For 8 crystals of three elements, the longitudinal speed of sound, Poisson's ratio, Young's modulus and Debye temperature were calculated with MACE-MPA-0 in MACE. The results are given below.

```
crystal,longitudinal speed of sound (km/s),Poisson's ratio,Young's modulus (GPa),elastic Debye temperature (K)
TaVN (Cm),5.709,0.34,235.99,407.6
LaSeO (Cmce),4.646,0.32,92.06,287.1
GaAl3As4 (P-43m),5.619,0.31,90.77,343.1
Ti3TaO8 (Pmmm),7.442,0.30,232.22,593.2
Li5TaS5 (C2/m),5.013,0.27,61.25,350.6
MnGaCo2 (Heusler),5.890,0.27,236.87,481.6
VSiGe (Fdd2),7.208,0.23,279.88,593.3
Li2LaSn (Heusler),4.388,0.22,89.04,312.8
```

The Young's modulus mostly increases along with the longitudinal speed of sound, with some exceptions. One exception is Ti3TaO8 compared with MnGaCo2. Its longitudinal speed of sound of 7.442 km/s exceeds the 5.890 km/s of MnGaCo2, while its Young's modulus of 232.22 GPa is lower than the 236.87 GPa of MnGaCo2. Despite a similar longitudinal speed of sound of 5.709 km/s for TaVN and 5.619 km/s for GaAl3As4, the two differ in Young's modulus: 235.99 GPa against 90.77 GPa. VSiGe shows the highest Young's modulus in the table (279.88 GPa). The lowest Young's modulus belongs to Li5TaS5 (61.25 GPa).